### Density, lattice parameter a, density of states near the Fermi level and Fermi velocity computed for crystals of space group Pmmm that contain ruthenium

Table 1 gives calculated values of density, lattice parameter a, density of states near the Fermi level and Fermi velocity for 6 crystals of space group Pmmm that contain ruthenium. The calculations used PBE and were run in SIESTA 5.4.2.

| crystal | density (g/cm³) | a (Å) | DOS within 0.2 eV of the Fermi level (states/eV per atom) | mean Fermi velocity (×10⁵ m/s) |
|---|---|---|---|---|
| NiCuRu2 | 10.6 | 2.594 | 1.24 | 3.17 |
| MnNiPtRu | 12.8 | 3.617 | 1.20 | 2.87 |
| TaCoRhRu | 13.2 | 3.773 | 0.97 | 3.64 |
| NiPdPtRu | 13.7 | 3.820 | 1.63 | 2.85 |
| NiPtRhRu | 13.8 | 3.779 | 1.70 | 2.83 |
| NiPtIrRu | 16.5 | 3.785 | 1.72 | 2.81 |

Where the density is higher, the lattice parameter a is usually larger as well. NiPtRhRu runs against this tendency when compared with NiPdPtRu. Its density is higher, with 13.8 g/cm³ as opposed to 13.7 g/cm³. Its lattice parameter a, however, is smaller, with 3.779 Å as opposed to 3.820 Å. NiPdPtRu shows the largest lattice parameter a in the table, with 3.820 Å. NiCuRu2 lies at the other end, with 2.594 Å.

PBE usually gives volumes slightly larger than measured ones. The densities are therefore slightly too low.